For 13 crystals that contain aluminium, the Debye temperature, band gap, formation energy and shear modulus were calculated with PBEsol using VASP 6.6.1, and the results are collected in the following table.

```json
[
  {"crystal": "TiAl3Cu (P3m1)", "elastic Debye temperature (K)": 464.8, "band gap (eV)": 0.0, "formation energy (eV/atom)": -0.1283, "shear modulus (GPa)": 49},
  {"crystal": "Al2Ni (P-3m1)", "elastic Debye temperature (K)": 475.3, "band gap (eV)": 0.0, "formation energy (eV/atom)": -0.3138, "shear modulus (GPa)": 53},
  {"crystal": "Ti4Al3Cu (I4/mmm)", "elastic Debye temperature (K)": 493.8, "band gap (eV)": 0.0, "formation energy (eV/atom)": -0.3330, "shear modulus (GPa)": 62},
  {"crystal": "Al3In3SbAs4P (Cm)", "elastic Debye temperature (K)": 289.0, "band gap (eV)": 0.6, "formation energy (eV/atom)": -0.2656, "shear modulus (GPa)": 31},
  {"crystal": "BaSrAl8 (Cmmm)", "elastic Debye temperature (K)": 344.8, "band gap (eV)": 0.0, "formation energy (eV/atom)": -0.2333, "shear modulus (GPa)": 28},
  {"crystal": "Ta2AlRhO8 (Imm2)", "elastic Debye temperature (K)": 546.0, "band gap (eV)": 0.8, "formation energy (eV/atom)": -2.5084, "shear modulus (GPa)": 105},
  {"crystal": "ZnAl2Te4 (P-42m)", "elastic Debye temperature (K)": 222.4, "band gap (eV)": 1.4, "formation energy (eV/atom)": -0.3987, "shear modulus (GPa)": 22},
  {"crystal": "AlB4As4N (R3m)", "elastic Debye temperature (K)": 679.2, "band gap (eV)": 0.6, "formation energy (eV/atom)": -0.2474, "shear modulus (GPa)": 116},
  {"crystal": "AlGaRu2 (P4/mmm)", "elastic Debye temperature (K)": 484.6, "band gap (eV)": 0.0, "formation energy (eV/atom)": -0.4697, "shear modulus (GPa)": 112},
  {"crystal": "Al3InS4 (Pm)", "elastic Debye temperature (K)": 300.7, "band gap (eV)": 1.7, "formation energy (eV/atom)": -0.7390, "shear modulus (GPa)": 20},
  {"crystal": "TaNbAl6 (Cmmm)", "elastic Debye temperature (K)": 573.1, "band gap (eV)": 0.0, "formation energy (eV/atom)": -0.3775, "shear modulus (GPa)": 110},
  {"crystal": "Al3SbAs2 (Imm2)", "elastic Debye temperature (K)": 340.3, "band gap (eV)": 1.0, "formation energy (eV/atom)": -0.3076, "shear modulus (GPa)": 35},
  {"crystal": "Ca3Al2Si2 (Immm)", "elastic Debye temperature (K)": 460.0, "band gap (eV)": 0.0, "formation energy (eV/atom)": -0.4413, "shear modulus (GPa)": 37}
]
```

On the whole, a higher shear modulus goes with a higher Debye temperature in this table. An exception to the tendency is found in AlGaRu2 and Ta2AlRhO8, where the shear modulus is higher for AlGaRu2 (112 GPa versus 105 GPa) while the Debye temperature of AlGaRu2 is lower (484.6 K versus 546.0 K). At one end of the range lies AlB4As4N, with a Debye temperature of 679.2 K. At the other lies ZnAl2Te4, with 222.4 K. As a rule, the band gaps obtained with PBEsol are smaller than measured band gaps.